# Density and effective electron mass computed for crystals of three elements

Below are calculated values of the density and effective electron mass for 6 crystals of three elements, obtained with LAK in VASP.

| crystal | density (g/cm³) | electron mass (mₑ) |
|---|---|---|
| B3AsO6 (C2) | 3.1 | 1.1 |
| ScAl3N4 (Cm) | 3.3 | 1.1 |
| CaTiO3 (cubic perovskite) | 3.9 | 0.6 |
| GaCuS2 (P3m1) | 4.6 | 0.3 |
| CsLuS2 (R-3m) | 5.4 | 0.5 |
| AlInO3 (R3c) | 6.1 | 0.3 |

There is a general tendency for the density to be lower where the effective electron mass is larger. A counterexample is CsLuS2, whose effective electron mass (0.5 mₑ) is larger than that of GaCuS2 (0.3 mₑ) but whose density (5.4 g/cm³) is higher than the value for GaCuS2 (4.6 g/cm³). AlInO3 stands out with the highest density, 6.1 g/cm³, whereas the lowest value, 3.1 g/cm³, is found for B3AsO6.